# Computed distance to the site's neighbours and change in volume per atom of point defects in crystals that contain aluminium

Below are distance to the site's neighbours and change in volume per atom of 12 point defects in crystals that contain aluminium, calculated with CHGNet 0.3.0 using the chgnet package.

| crystal | crystal structure | defect | mean distance to neighbours (Å) | change in volume (%) |
|---|---|---|---|---|
| YAl2InN4 | P3m1 | Si-doped, +3% biaxial strain in the (0001) plane, cell of 32 atoms | 1.85 | −0.557 |
| Al2GaB2N5 | R3m | Cd-doped, cell of 40 atoms | 2.12 | 3.186 |
| MgZnAl4O8 | F-43m | Pb-doped, cell of 28 atoms | 2.29 | 6.119 |
| AlIn3P3N | Amm2 | 16.7% Ge | 2.37 | 0.280 |
| ZrAlB4 | Pmmm | 25% Cd, +1% biaxial strain in the (001) plane | 2.54 | 1.619 |
| AlGaIn2P4 | R3m | Cd-doped, cell of 32 atoms | 2.57 | 1.544 |
| AlP | wurtzite | 25% Sn | 2.60 | 5.581 |
| AlNi | CsCl type | 3.12% Hf | 2.61 | 1.121 |
| Al2GaAs3 | Imm2 | Cd-doped, cell of 30 atoms | 2.66 | 1.589 |
| TaMnAlRu | F-43m | 25% Cu | 2.66 | 0.441 |
| TaAl3 | I4/mmm | Mo-doped, cell of 36 atoms | 2.76 | −0.543 |
| Al3Sb2As | P3m1 | Te-doped, cell of 36 atoms | 2.78 | 0.295 |

The largest distance to the site's neighbours in the table belongs to Te-doped Al3Sb2As, at 2.78 Å, and the smallest to Si-doped YAl2InN4, at 1.85 Å. Sorting the table by change in volume per atom leaves the distance to the site's neighbours without any clear pattern.